**Crystals that contain selenium compared by band gaps**

For this exercise we calculated the band gaps of 8 crystals that contain selenium with r2SCAN, using GPAW 26.7.0, and collected the results in the table. Each crystal structure was first relaxed with PBEsol, and the calculations started from these geometries. The mean atomic mass is included for comparison. It is taken from the formula and does not depend on the calculations.

```
crystal,structure,band gap (eV),mean atomic mass (u)
Cu3TeSe,P4mm,0.000,79.4
Cd2SeS,P-4m2,1.249,84.0
CdCu2SnSe4,I-42m,0.000,84.3
ZnCd2Se3,I-4m2,1.228,87.9
NiTeSe,P3m1,0.000,88.4
Cs5NaSe3,P-62m,1.639,102.7
Ta2NbWSe8,P-1,0.000,105.9
HgCdSe2,P3m1,0.199,117.7
```

For these crystals, the mean atomic mass and the band gap appear to vary independently of each other. Compare ZnCd2Se3 and NiTeSe. The mean atomic mass hardly differs (87.9 u against 88.4 u), while the band gap differs clearly (1.228 eV against 0.000 eV).